Computed values of density of states near the Fermi level and work function for films that contain oxygen

The table below lists the density of states near the Fermi level and work function of 9 films that contain oxygen. All values were calculated with HSE06 using the unnamed plane-wave code. Relaxation of the crystal structures had been carried out with r2SCAN before the present calculations were made.

| crystal | crystal structure | film | DOS within 0.2 eV of the Fermi level (states/eV per atom) | work function (eV) |
|---|---|---|---|---|
| Ti6NO(10-10) | P-31c | 8.9 Å | 0.421 | 3.158 |
| Ca2CuO3(100) | Immm | 8.1 Å | 0.199 | 3.416 |
| YWO4(010) | Cmmm | 13.8 Å | 0.284 | 3.836 |
| Mg2Sc6O(111) | Fm-3m | 5.2 Å | 1.266 | 3.897 |
| Sr2Cu3O5(100) | Cmmm | 5.8 Å | 0.188 | 3.940 |
| Ba2Cu3O5(100) | Cmmm | 7.9 Å | 0.436 | 4.367 |
| Cd5HgO6(010) | C2/m | 5.0 Å | 0.245 | 4.675 |
| CrAg2O2(10-10) | P-3m1 | 10.1 Å | 0.108 | 4.792 |
| RuO3(11-20) | P6_322 | 11.8 Å | 0.299 | 6.995 |

The largest work function in the table is found for RuO3(11-20) (6.995 eV), and the smallest work function for Ti6NO(10-10) (3.158 eV). No clear relation between the density of states near the Fermi level and the work function can be discerned in this table.